Below are 13 point defects in crystals that contain molybdenum with their density of states near the Fermi level and substitution energy. All values are calculated: PBEsol, run in the unnamed code.

| crystal | crystal structure | defect | DOS within 0.4 eV of the Fermi level (states/eV per atom) | substitution energy (eV) |
|---|---|---|---|---|
| Al5Mo | P6_322 | W-doped, cell of 36 atoms | 0.2 | 0.491 |
| MoP2 | Cmc2_1 | Ti-doped, cell of 36 atoms | 0.2 | −0.458 |
| MoSnO4 | I4_1md | W-doped, cell of 24 atoms | 0.3 | −0.081 |
| MoN | P6_3/mmc | Sr-doped, cell of 32 atoms | 0.4 | 1.848 |
| CrMoCN | P-6m2 | O-doped, cell of 32 atoms | 0.5 | −2.120 |
| Mo3Ge | Pm-3n | V-doped, cell of 32 atoms | 0.5 | −0.593 |
| Fe2MoB4 | Immm | W-doped, cell of 35 atoms | 0.5 | 0.360 |
| WMo | Pmm2 | V-doped, cell of 32 atoms | 0.5 | −0.460 |
| WMo2 | C2/m | Nb-doped, cell of 36 atoms | 0.6 | −0.332 |
| NbMo3As4 | Pm | P-doped, −1% biaxial strain in the (001) plane, cell of 32 atoms | 0.6 | −0.714 |
| ZrMo2 | I4_1/amd | Ti-doped, −0.8% biaxial strain in the (001) plane, cell of 24 atoms | 0.6 | 0.461 |
| Ir3Mo | P6_3/mmc | Cu-doped, cell of 24 atoms | 0.6 | 1.093 |
| PtMo3 | Pm-3n | V-doped, cell of 32 atoms | 1.0 | −0.427 |

The substitution energy ranges from −2.120 eV for O-doped CrMoCN to 1.848 eV for Sr-doped MoN. In this table the density of states near the Fermi level does not follow the substitution energy in any clear way. The defects are neutral, and their energies are for atoms exchanged with the pure elements.